### Density and mean nearest-neighbour distance for crystals of two elements

The following table gives density and mean nearest-neighbour distance for 11 crystals of two elements. These are calculated values, obtained with SevenNet 0.13.0 at the SevenNet-l3i5 level.

```
crystal               density (g/cm³)  mean nearest-neighbour distance (Å)
AgBr (rock salt)                 6.22                               2.9266
Ge3Sn (Fm-3m)                    6.49                               3.0360
FeTe2 (Pnnm)                     8.07                               2.5566
NiIr4 (R-3m)                    19.50                               2.6609
LuNi2 (cubic Laves)             11.06                               2.6376
Co5Ru (Amm2)                     9.54                               2.4974
Co2Si (antifluorite)             6.70                               2.2728
Ag2O (Pn-3m)                     6.78                               2.0970
SiGe (C2/m)                      3.81                               2.4013
TiSi (I-4m2)                     4.00                               2.5124
CaAl2 (cubic Laves)              2.42                               2.9989
```

The density ranges from 2.42 g/cm³ for CaAl2 to 19.50 g/cm³ for NiIr4. The mean nearest-neighbour distance shows no clear dependence on the density in these results.